### A table of maximum shift of a host atom, defect formation energy and outward shift of the neighbours for point defects in crystals that contain nitrogen

I calculated the maximum shift of a host atom, defect formation energy and outward shift of the neighbours of 10 point defects in crystals that contain nitrogen with PET-OMat-S. The program used was UPET. The results are collected in the table.

| crystal | crystal structure | defect | max. shift of a host atom (Å) | defect formation energy (eV) | mean outward shift of neighbours (Å) |
|---|---|---|---|---|---|
| Mg2SiSnN4 | I-4 | Mg vacancy (site 2 of 2), cell of 31 atoms | 0.2 | 5.30 | 0.221 |
| InN | wurtzite | In vacancy, cell of 35 atoms | 0.3 | 6.08 | 0.219 |
| Sc3In2N5 | R-3m | In vacancy, cell of 29 atoms | 0.1 | 4.38 | 0.112 |
| SiGeSnN4 | Pm | Ge-on-Si antisite (site 1 of 2), cell of 28 atoms | 0.1 | 1.99 | 0.087 |
| B2PN | R3m | B-on-N antisite, cell of 28 atoms | 0.1 | 2.36 | 0.063 |
| Ti4CN3 | P-3m1 | N vacancy (site 2 of 2), cell of 31 atoms | 0.1 | 3.01 | 0.057 |
| Ti3CN2 | C2/m | Ti vacancy (site 3 of 4), cell of 35 atoms | 0.1 | 4.88 | 0.050 |
| Zr3NbN4 | I4/mmm | Zr vacancy (site 2 of 3), cell of 31 atoms | 0.1 | 2.93 | 0.042 |
| YSc2InN4 | I-4m2 | Y-on-In antisite, cell of 32 atoms | 0.0 | −4.14 | −0.008 |
| GaInN2 | P3m1 | Ga-on-In antisite (site 3 of 3), cell of 36 atoms | 0.2 | −1.29 | −0.160 |

Crystals with a higher defect formation energy tend to have a larger outward shift of the neighbours as well. This is a general trend and not a strict rule. The trend does not hold for the Ti vacancy in Ti3CN2 and the Ge-on-Si antisite in SiGeSnN4. The Ti vacancy in Ti3CN2 has a defect formation energy of 4.88 eV, while the Ge-on-Si antisite in SiGeSnN4 has 1.99 eV. However, the Ti vacancy in Ti3CN2 has an outward shift of the neighbours of 0.050 Å, which is smaller than the 0.087 Å of the Ge-on-Si antisite in SiGeSnN4. The defect formation energy ranges from −4.14 eV for the Y-on-In antisite in YSc2InN4 to 6.08 eV for the In vacancy in InN. Every defect in this list is neutral. Atoms are exchanged with the pure elements to form it, and the energies are given on that basis.